Crystals of space group P4/mcc that contain oxygen: band gap and lattice parameter a

We calculate the band gap and lattice parameter a of 9 crystals of space group P4/mcc that contain oxygen with PBEsol, using VASP, and collect the values in the table below.

\begin{tabular}{lrr}
\hline
crystal & band gap (eV) & a (Å) \\
\hline
Sr2NbRuO6 & 0.000 & 5.5823 \\
ZrTiPb2O6 & 2.042 & 5.6391 \\
Sr2TiSnO6 & 2.672 & 5.5763 \\
Sr2TaAlO6 & 2.755 & 5.4722 \\
Sr2TaGaO6 & 3.201 & 5.5490 \\
La2ScAlO6 & 3.267 & 5.4661 \\
Sr2ZrSnO6 & 3.383 & 5.7055 \\
La2AlGaO6 & 3.409 & 5.3890 \\
Sr2HfSnO6 & 3.578 & 5.6867 \\
\hline
\end{tabular}

The lattice parameter a is largest for Sr2ZrSnO6, at 5.7055 Å, and smallest for La2AlGaO6, at 5.3890 Å. In this table, the lattice parameter a does not follow the band gap in any clear way. Along Sr2TiSnO6 5.5763 Å, Sr2ZrSnO6 5.7055 Å, Sr2HfSnO6 5.6867 Å, where one element moves down its group of the periodic table, the lattice parameter a goes up at some steps and down at others. The 3 crystals that contain aluminium have a mean lattice parameter a of 5.4424 Å, the others a mean of 5.6231 Å.